### Crystals that contain sulfur and their computed density, volume per atom and effective hole mass

For 12 crystals that contain sulfur, we calculated density, volume per atom and effective hole mass with SCAN as implemented in GPAW, and the results are collected below.

```
crystal,structure,density (g/cm³),volume per atom (Å³),hole mass (mₑ)
Cd4SeS3,P-43m,5.003,25.922,0.30
Y2Se2S,P-6m2,4.125,29.615,0.32
CuAsS2,P3m1,4.650,18.087,0.36
ZnCd3S4,P-43m,4.688,23.506,0.37
Be4SeS3,P-43m,2.903,15.102,0.44
ZnBeS2,P-4m2,3.419,16.817,0.45
CaS,rock salt,2.601,23.025,0.53
MgS,rock salt,2.666,17.555,0.53
SrS,rock salt,3.613,27.505,0.57
KGaS2,I-42d,2.861,25.094,0.80
K3SF,Pm-3m,2.251,24.842,1.09
ScCdPS,R3m,3.602,25.401,1.79
```

The density and the effective hole mass tend to move in opposite directions: where the density is higher, the effective hole mass is mostly smaller. The tendency does not hold for ScCdPS compared with CaS. Although the density of ScCdPS is higher, at 3.602 g/cm³ against 2.601 g/cm³, its effective hole mass of 1.79 mₑ is larger than the 0.53 mₑ of CaS. Of all entries, Cd4SeS3 has the highest density, at 5.003 g/cm³, and K3SF the lowest, at 2.251 g/cm³. Compare SrS and ScCdPS: almost equal in density (3.613 g/cm³ against 3.602 g/cm³), but well apart in effective hole mass (0.57 mₑ against 1.79 mₑ).